**Crystals that contain magnesium: band gap and effective electron mass**

We calculated the band gap and effective electron mass of 14 crystals that contain magnesium. The method was PBE, and the runs were done in CP2K 2026.2. One column is different. The mean atomic mass comes from the formula, not from the calculations.

```
crystal               band gap (eV)  electron mass (mₑ)  mean atomic mass (u)
MgZnCd2Se4 (I-4)                1.0               0.097                 78.80
Mg3Zn5Se7S (Pm)                 1.5               0.129                 61.54
MgHf2O5 (Cmcm)                  5.0               0.469                 57.66
SrMgNb2Pb2O9 (P-3m1)            2.8               0.656                 57.08
Mg6TeSe5 (P3m1)                 1.4               0.181                 55.69
MgCd2WO6 (I4/m)                 1.7               0.322                 52.90
Mg4TeSeS2 (Cmmm)                0.8               0.263                 45.99
BaSrMg4P4 (P-3m1)               1.4               0.477                 44.61
MgZn3CdO5 (Cm)                  0.7               0.150                 41.28
Mg4HfGeO8 (P3m1)                3.3               0.416                 34.02
MgZnSi2P4 (P2_1)                1.6               0.292                 33.72
Sr4MgZnB4O12 (C2/m)             4.1               0.496                 30.70
MgZrAl2O6 (R32)                 3.8               0.619                 26.55
MgO (P4_2/mnm)                  3.0               0.333                 20.15
```

- SrMgNb2Pb2O9 has the largest effective electron mass here, 0.656 mₑ. MgZnCd2Se4 has the smallest, 0.097 mₑ.
- Now compare the effective electron mass with the band gap. Crystals whose effective electron mass is larger mostly have a larger band gap too. This is a tendency, not a strict rule.
- Not every pair follows this. For SrMgNb2Pb2O9, the effective electron mass is 0.656 mₑ, above the 0.469 mₑ of MgHf2O5. But the band gap of SrMgNb2Pb2O9 is 2.8 eV, which is smaller than the 5.0 eV of MgHf2O5.
- Take MgHf2O5 and BaSrMg4P4. The effective electron mass barely differs, 0.469 mₑ versus 0.477 mₑ. The band gap does differ, 5.0 eV versus 1.4 eV.